**A table of distance to the site's neighbours and change in volume per atom for silicon-doped crystals that contain phosphorus**

Below are 13 silicon-doped crystals that contain phosphorus with their distance to the site's neighbours and change in volume per atom, each calculated with PBEsol using the unnamed plane-wave code.

| crystal | crystal structure | defect | mean distance to neighbours (Å) | change in volume (%) |
|---|---|---|---|---|
| Al2Ga4P5N | C2 | Si-doped, cell of 36 atoms | 1.829 | −0.321 |
| CdGeP2 | I-42d | Si-doped, cell of 40 atoms | 2.261 | −0.548 |
| Ga2InP3 | I-4m2 | Si-doped, cell of 30 atoms | 2.280 | −2.023 |
| AlGaInP3 | C2 | Si-doped, cell of 36 atoms | 2.287 | −0.478 |
| AlGa4P2N3 | R3m | Si-doped, cell of 30 atoms | 2.343 | 4.069 |
| Al2In5P7 | R3m | Si-doped, cell of 42 atoms | 2.362 | −0.225 |
| AlGa5As3P3 | Pm | Si-doped, cell of 24 atoms | 2.390 | −0.184 |
| AlGa10InAs2P10 | P1 | Si-doped, cell of 24 atoms | 2.394 | 0.563 |
| Zn3P2 | P4_2/nmc | Si-doped, cell of 40 atoms | 2.423 | 0.035 |
| Al4Ga2Sb3As2P | Pm | Si-doped, cell of 24 atoms | 2.484 | −0.103 |
| In3AgP2Se2 | P-4m2 | Si-doped, cell of 32 atoms | 2.543 | 0.198 |
| AlP | NiAs type | Si-doped, cell of 48 atoms | 2.563 | 0.538 |
| In3P2N | P3m1 | Si-doped, cell of 24 atoms | 2.563 | 4.080 |

If you sort the crystals by change in volume per atom, the distance to the site's neighbours mostly increases along with it, though a few crystals break the pattern. The trend does not hold for Si-doped AlGa4P2N3 and Si-doped Al4Ga2Sb3As2P. With 4.069 % against −0.103 %, Si-doped AlGa4P2N3 has the larger change in volume per atom, and still its distance to the site's neighbours, at 2.343 Å, is smaller than that of Si-doped Al4Ga2Sb3As2P, at 2.484 Å.